# Computed values of longitudinal speed of sound and shear modulus for crystals that contain caesium

For this report, the longitudinal speed of sound and shear modulus of 10 crystals that contain caesium were calculated with MACE-MPA-0 using MACE, and the results are collected in the following table.

```json
[
  {"crystal": "CsHg2", "structure": "cubic Laves", "longitudinal speed of sound (km/s)": 1.21, "shear modulus (GPa)": 2.84},
  {"crystal": "CsSnPbBr5", "structure": "Fmmm", "longitudinal speed of sound (km/s)": 1.97, "shear modulus (GPa)": 6.13},
  {"crystal": "Cs4TeSe5", "structure": "Cm", "longitudinal speed of sound (km/s)": 2.13, "shear modulus (GPa)": 5.57},
  {"crystal": "Cs2NaCuO2", "structure": "C2/m", "longitudinal speed of sound (km/s)": 2.53, "shear modulus (GPa)": 5.55},
  {"crystal": "CsSnI2Br", "structure": "P4/mmm", "longitudinal speed of sound (km/s)": 2.65, "shear modulus (GPa)": 8.26},
  {"crystal": "CsCdBr3", "structure": "cubic perovskite", "longitudinal speed of sound (km/s)": 2.97, "shear modulus (GPa)": 11.96},
  {"crystal": "CsHgCl3", "structure": "cubic perovskite", "longitudinal speed of sound (km/s)": 3.11, "shear modulus (GPa)": 11.20},
  {"crystal": "CsGaCl3", "structure": "cubic perovskite", "longitudinal speed of sound (km/s)": 3.69, "shear modulus (GPa)": 12.67},
  {"crystal": "CsMn2B2", "structure": "I4/mmm", "longitudinal speed of sound (km/s)": 4.02, "shear modulus (GPa)": 26.01},
  {"crystal": "CsAlSO", "structure": "Imma", "longitudinal speed of sound (km/s)": 4.72, "shear modulus (GPa)": 25.98}
]
```

There is a tendency in the table for a higher longitudinal speed of sound to go together with a higher shear modulus, even if not every crystal fits it. One exception can be seen when comparing Cs2NaCuO2 with CsSnPbBr5. Although Cs2NaCuO2 has the higher longitudinal speed of sound (2.53 km/s against 1.97 km/s), its shear modulus of 5.55 GPa is lower than that of CsSnPbBr5, which is 6.13 GPa.